# Crystals that contain mercury: bulk modulus and volume per atom

The table below lists the bulk modulus and volume per atom of 11 crystals that contain mercury, calculated with LDA in CP2K. The column for mean atomic mass came from the formula alone, not from the calculations.

| crystal | structure | mean atomic mass (u) | bulk modulus (GPa) | volume per atom (Å³) |
|---|---|---|---|---|
| HgSnTeSe | Pm | 131.5 | 47 | 26.575 |
| HgCdTe2 | P-4m2 | 142.1 | 45 | 33.771 |
| HgCdTe2 | P3m1 | 142.1 | 45 | 33.774 |
| HgSe | zinc blende | 139.8 | 57 | 28.148 |
| HgSe2 | Pa-3 | 119.5 | 60 | 24.440 |
| Hg3SeS2 | I-4m2 | 124.1 | 62 | 25.868 |
| Cd2HgTe2S | Imm2 | 118.8 | 51 | 30.384 |
| Zn2CdHgTe4 | P3m1 | 119.3 | 49 | 30.442 |
| CdHgSeS | R3m | 106.0 | 60 | 26.129 |
| HgSe | NiAs type | 139.8 | 76 | 22.797 |
| HgTe | zinc blende | 164.1 | 46 | 33.936 |

Crystals with a larger volume per atom mostly had a lower bulk modulus, though not in every case. Cd2HgTe2S and HgSnTeSe went against the tendency. The volume per atom was larger for Cd2HgTe2S (30.384 Å³) than for HgSnTeSe (26.575 Å³), while the bulk modulus of Cd2HgTe2S (51 GPa) was higher than that of HgSnTeSe (47 GPa). Taking only the 6 crystals that contain tellurium gave a mean bulk modulus of 47 GPa. The other crystals averaged 63 GPa. Some of these crystals exist only on paper, and calculations of this kind do not tell whether they can be made.